We calculated bulk modulus, Poisson's ratio and lattice parameter a for 10 crystals of the CsCl type with PET-MAD-S 1.6, running UPET. The values follow.

```
crystal,bulk modulus (GPa),Poisson's ratio,a (Å)
LiMg,26.5,0.26,3.43
KBr,16.0,0.32,3.98
SiSn,60.5,0.46,3.47
ScCd,65.1,0.27,3.53
InRh,141.2,0.34,3.21
MgAg,65.2,0.31,3.30
CsBr,13.6,0.21,4.32
LiHg,36.0,0.34,3.30
CdCu,94.6,0.36,3.16
MgSc,51.8,0.24,3.60
```

At the ends of the bulk modulus range stand CsBr, with 13.6 GPa, and InRh, with 141.2 GPa. A larger lattice parameter a tends to go with a lower bulk modulus, with some exceptions. ScCd and LiHg go against this tendency. The lattice parameter a of ScCd is 3.53 Å and that of LiHg is 3.30 Å, but the bulk modulus of ScCd, 65.1 GPa, is higher than that of LiHg, 36.0 GPa. MgSc and LiMg are also an exception: MgSc has the larger lattice parameter a (3.60 Å against 3.43 Å), yet its bulk modulus is higher (51.8 GPa against 26.5 GPa).